# Crystals of space group I4/mmm that contain oxygen: minimum optical phonon frequency and lattice parameter a

The table lists minimum optical phonon frequency and lattice parameter a for 8 crystals of space group I4/mmm that contain oxygen. All values were calculated at the LDA level with VASP.

| crystal | min. optical phonon at Γ (cm⁻¹) | a (Å) |
|---|---|---|
| Ca4P2O | 107 | 4.41 |
| Ca2LiLaTi4O12 | −199 | 5.40 |
| Lu2MgO4 | −149 | 3.67 |
| Ta2O5 | −180 | 5.22 |
| Ba2GeO4 | 108 | 3.94 |
| Ba2LiLaTi4O12 | −201 | 5.49 |
| Ba2IrO4 | 99 | 3.96 |
| LiLaTi4Pb2O12 | −194 | 5.45 |

The minimum optical phonon frequency ranges from −201 cm⁻¹ for Ba2LiLaTi4O12 to 108 cm⁻¹ for Ba2GeO4. In this table, the lattice parameter a tends to drop as the minimum optical phonon frequency rises. An example against the trend: Ca4P2O has a minimum optical phonon frequency of 107 cm⁻¹, Lu2MgO4 one of −149 cm⁻¹. The lattice parameter a of Ca4P2O is 4.41 Å, which is larger than 3.67 Å for Lu2MgO4. The 3 crystals that contain lanthanum have a mean minimum optical phonon frequency of −198 cm⁻¹. The others average −3 cm⁻¹. Negative values in the phonon table stand for imaginary frequencies. An imaginary frequency means the structure is not stable in this form.